## Bulk moduli for a set of crystals that contain iridium

The table covers 10 crystals that contain iridium. Their bulk moduli were not measured but calculated, using r2SCAN as implemented in the unnamed plane-wave code. The mean atomic mass was worked out from the formula and was not part of the computed results.

<table>
<tr><th>crystal</th><th>structure</th><th>mean atomic mass (u)</th><th>bulk modulus (GPa)</th></tr>
<tr><td>IrB</td><td>P-6m2</td><td>101.5</td><td>317</td></tr>
<tr><td>Nb3Ir</td><td>Pm-3n</td><td>117.7</td><td>233</td></tr>
<tr><td>IrGa</td><td>Pm-3m</td><td>131.0</td><td>244</td></tr>
<tr><td>VIr3</td><td>Pm-3m</td><td>156.9</td><td>348</td></tr>
<tr><td>Mo3Ir</td><td>Pm-3n</td><td>120.0</td><td>298</td></tr>
<tr><td>MoIr3</td><td>P6_3/mmc</td><td>168.2</td><td>364</td></tr>
<tr><td>ZrIr2</td><td>Fd-3m</td><td>158.6</td><td>265</td></tr>
<tr><td>RuIr</td><td>R-3m</td><td>146.6</td><td>358</td></tr>
<tr><td>LuIr2</td><td>Fd-3m</td><td>186.5</td><td>226</td></tr>
<tr><td>CrIr3</td><td>Pm-3m</td><td>157.2</td><td>315</td></tr>
</table>

Across these crystals, the mean atomic mass and the bulk modulus varied without any clear relation to each other.